## Calculated band gap and effective hole mass of crystals that contain oxygen

This section reports the band gap and effective hole mass of 11 crystals that contain oxygen. The values were calculated with VASP, using BLYP. Prior to these calculations, the structures had been relaxed using PBE. The mean atomic mass listed for each crystal is fixed by its formula rather than computed.

| crystal | structure | mean atomic mass (u) | band gap (eV) | hole mass (mₑ) |
|---|---|---|---|---|
| CsLaZr2O6 | Amm2 | 55 | 3.2 | 1.465 |
| BiSbAsPO10 | P1 | 43 | 1.2 | 2.446 |
| HfGeO4 | Cmmm | 53 | 1.5 | 1.791 |
| Hf4SiGeSn2O16 | Pmmm | 55 | 2.0 | 1.774 |
| BiSbAs2O10 | P-1 | 46 | 1.1 | 2.543 |
| BiSbP2O10 | P-1 | 39 | 1.4 | 2.649 |
| Zr3HfO8 | Immm | 48 | 3.6 | 2.056 |
| Y2TaBiO7 | Imma | 62 | 2.2 | 2.547 |
| Al3Ga2CuO8 | P1 | 29 | 0.4 | 6.088 |
| SiSn3O8 | Cmmm | 43 | 1.2 | 1.616 |
| Y2NbBiO7 | Imma | 54 | 2.2 | 2.520 |

- The smallest band gap was calculated for Al3Ga2CuO8, 0.4 eV, whereas Zr3HfO8 reaches the largest band gap in the set, 3.6 eV.
- When the crystals are compared in pairs, the one with the larger band gap usually also has the higher mean atomic mass.
- Compare Zr3HfO8 and Hf4SiGeSn2O16: the band gap is larger for Zr3HfO8 (3.6 eV against 2.0 eV), whereas the mean atomic mass of Zr3HfO8 is lower (48 u against 55 u). This does not follow the tendency.